In the following table I have gathered the minimum direct gap and mean nearest-neighbour distance of 18 sheets that contain tellurium, which were obtained from WC calculations carried out in SIESTA.

```
crystal     minimum direct gap (eV)  mean nearest-neighbour distance (Å)
BiSbTe2Se                     1.008                                 2.99
GeBiSbTe4                     1.005                                 2.99
Bi4Te3Se2S                    1.224                                 2.98
MoTeSe                        1.328                                 2.62
BiSbTeSe2                     1.216                                 2.92
GeBi2Te4                      1.206                                 3.03
Bi2Te2Se                      1.269                                 3.03
BiSb5Te9                      0.920                                 3.04
InSbTeSe2                     1.167                                 2.83
Ga4TeSeS2                     1.549                                 2.42
W2TeS3                        1.628                                 2.46
Mo2TeS3                       1.503                                 2.46
Sb4Te3Se2S                    0.993                                 2.91
Al4TeSeS2                     1.342                                 2.39
GeSb2Te4                      0.852                                 2.99
In4TeSeS2                     1.430                                 2.60
BiSbTe3                       1.058                                 3.06
WTeSe                         1.440                                 2.62
```

The mean nearest-neighbour distance ranges from 2.39 Å for Al4TeSeS2, which has the smallest mean nearest-neighbour distance, up to 3.06 Å for BiSbTe3, which has the largest mean nearest-neighbour distance. There is a tendency in the table for a larger minimum direct gap to go together with a smaller mean nearest-neighbour distance, even if not every crystal fits it. Bi2Te2Se does not follow this trend, however: its minimum direct gap is larger than that of Sb4Te3Se2S (1.269 eV against 0.993 eV), yet its mean nearest-neighbour distance, 3.03 Å, is larger than the 2.91 Å of Sb4Te3Se2S. This is not the only exception, as the values for BiSbTe3 and GeSb2Te4 show too: at 1.058 eV, the minimum direct gap of BiSbTe3 is larger than the 0.852 eV of GeSb2Te4, but the mean nearest-neighbour distance of BiSbTe3, 3.06 Å, is larger than the 2.99 Å of GeSb2Te4.